## Density, Fermi velocity, Drude plasma energy and basal-plane product of resistivity and mean free path computed for a set of crystals of two elements

We calculated density, Fermi velocity, Drude plasma energy and basal-plane product of resistivity and mean free path for 15 crystals of two elements. All values come from r2SCAN calculations carried out in the unnamed code.

| crystal | structure | density (g/cm³) | mean Fermi velocity (×10⁵ m/s) | Drude plasma energy (eV) | basal-plane product of resistivity and mean free path (×10⁻¹⁶ Ω m²) |
|---|---|---|---|---|---|
| Au3Pt | P-6m2 | 19.276 | 9.67 | 7.404 | 7.9 |
| Ti2C | R-3m | 4.521 | 2.99 | 3.762 | 10.1 |
| YSi2 | P6/mmm | 4.199 | 7.26 | 7.071 | 6.7 |
| NiCu3 | P4/mmm | 9.295 | 5.44 | 6.575 | 6.6 |
| Hf2C | CdI2 type | 12.409 | 3.58 | 4.027 | 11.2 |
| Ti3In | P4/mmm | 5.914 | 2.47 | 3.702 | 8.3 |
| NbRh | NiAs type | 9.146 | 4.47 | 5.514 | 9.0 |
| Ti2N | CdI2 type | 4.921 | 2.26 | 3.963 | 9.3 |
| Zr2Ag | I4/mmm | 7.545 | 4.37 | 3.878 | 17.5 |
| MgAu | P4/nmm | 9.995 | 9.70 | 7.743 | 9.1 |
| GaAg | WC type | 8.680 | 12.17 | 7.817 | 10.6 |
| Cu3Si | I4/mmm | 7.832 | 9.47 | 7.235 | 8.9 |
| IrMo3 | P-6m2 | 12.981 | 4.30 | 6.351 | 5.9 |
| WGe | WC type | 13.436 | 5.12 | 3.586 | 30.4 |
| TiAl | P-3m1 | 3.731 | 3.98 | 4.524 | 8.3 |

There is a general tendency for a higher Fermi velocity to go with a higher Drude plasma energy. The comparison of WGe with Hf2C runs against the tendency: the Fermi velocity of WGe is higher (5.12 ×10⁵ m/s against 3.58 ×10⁵ m/s), whereas its Drude plasma energy is lower (3.586 eV against 4.027 eV).